### Calculated elastic constant C13, shear modulus and elastic constant C33 for crystals that contain aluminium

Using UPET at the PET-MAD-S 1.6 level, we have calculated the elastic constant C13, shear modulus and elastic constant C33 of 17 crystals that contain aluminium, and the table below sets them side by side.

| crystal | C13 (GPa) | shear modulus (GPa) | C33 (GPa) |
|---|---|---|---|
| Al3Ga3Cd2 (P-4m2) | 53.8 | 13 | 96.3 |
| InAlN2 (R3m) | 86.5 | 83 | 375.6 |
| Al4SbAs3 (P3m1) | 30.6 | 35 | 138.1 |
| Y2Sc5AlN8 (P4/mmm) | 91.0 | 144 | 402.6 |
| AlB4P5 (R3m) | 62.3 | 107 | 352.2 |
| Ti3Al2W3C4 (P-3m1) | 134.6 | 120 | 324.0 |
| Al3GaInN5 (R3m) | 81.6 | 102 | 414.7 |
| AlAs (wurtzite) | 31.1 | 40 | 147.6 |
| Al2GaP3 (P3m1) | 38.1 | 48 | 163.5 |
| InAlSb2 (P-4m2) | 36.1 | 23 | 65.6 |
| TiAl4Cu (I4/mmm) | 55.5 | 37 | 151.7 |
| InAlN2 (P-4m2) | 139.4 | 90 | 247.4 |
| Y2ScAlGa4N8 (P3m1) | 98.9 | 35 | 289.1 |
| Al3Ga2AsP4 (R3m) | 36.6 | 46 | 158.5 |
| TiAl2Cu (P4/mmm) | 100.4 | 69 | 162.6 |
| Sc2AlN3 (I4/mmm) | 109.9 | 175 | 398.4 |
| LiY6Al (P-6m2) | 19.8 | 15 | 71.0 |

On the whole, crystals with a higher shear modulus also tend to have a higher elastic constant C33, although the trend is not without exceptions. The tendency does not hold for Al3Ga2AsP4 and Y2ScAlGa4N8. With a higher shear modulus (46 GPa against 35 GPa), Al3Ga2AsP4 still has a lower elastic constant C33 (158.5 GPa against 289.1 GPa). A further exception appears when we compare Ti3Al2W3C4 with InAlN2 (R3m). Although Ti3Al2W3C4 has a higher shear modulus than InAlN2 (R3m), 120 GPa as opposed to 83 GPa, its elastic constant C33 is lower, at 324.0 GPa compared with 375.6 GPa. Splitting the table into the 3 crystals that contain scandium and those that do not, we find mean values of the shear modulus of 118 GPa and 59 GPa respectively.